Here are 16 crystals that contain molybdenum. The columns show densities. These are calculated values. The method is PBEsol, and the program is the unnamed code. One column is not computed: the mean atomic mass. It is taken from the formula. These calculations do not show whether every crystal here can be made. Some exist only on paper.

| crystal | mean atomic mass (u) | density (g/cm³) |
|---|---|---|
| V2Mo (I4/mmm) | 65.9 | 8.0 |
| TiMo3CN3 (P3m1) | 48.7 | 8.2 |
| MoB (I4_1/amd) | 53.4 | 8.7 |
| TaMo3CN3 (P3m1) | 65.4 | 8.9 |
| NbMo2N3 (P6_322) | 54.5 | 9.0 |
| TaMoSi2Ge2 (Amm2) | 79.7 | 9.1 |
| MoN (P6_3/mmc) | 55.0 | 9.3 |
| Nb2Mo (I4/mmm) | 93.9 | 9.4 |
| InMo (P4/nmm) | 105.4 | 9.4 |
| RuMo (P-3m1) | 98.5 | 11.3 |
| HfMo2 (cubic Laves) | 123.5 | 11.7 |
| TaMoN2 (P-6m2) | 76.2 | 12.3 |
| ReMoB2 (P2/c) | 75.9 | 12.6 |
| TaMo (CsCl type) | 138.4 | 14.1 |
| WMo (P4/mmm) | 139.9 | 15.0 |
| W3Mo (Fm-3m) | 161.9 | 17.2 |

The density tends to follow the mean atomic mass. Crystals whose mean atomic mass is higher mostly have a density that is higher. Not every pair fits. InMo has the higher mean atomic mass, 105.4 u compared with 75.9 u for ReMoB2. Its density, 9.4 g/cm³, is lower than the 12.6 g/cm³ of ReMoB2.

InMo has the heavier atoms. Yet it is the less dense of the two. The reason is volume. Each atom of InMo takes up 18.6 Å³, against 10.0 Å³ for ReMoB2. Density is mean atomic mass over volume per atom. The extra volume more than makes up for the extra mass. V2Mo and NbMo2N3 likewise go against the tendency. The mean atomic mass of V2Mo is 65.9 u, and that of NbMo2N3 is 54.5 u. The higher mean atomic mass belongs to V2Mo. Even so, V2Mo has the lower density. Its value is 8.0 g/cm³, compared with 9.0 g/cm³ for NbMo2N3. The atoms of V2Mo are heavier than those of NbMo2N3. Still, V2Mo is less dense. Its volume per atom is 13.6 Å³. For NbMo2N3 it is 10.1 Å³. Density is mean atomic mass divided by volume per atom. So this difference in volume explains the result. Among these crystals, W3Mo has the highest density. V2Mo has the lowest one.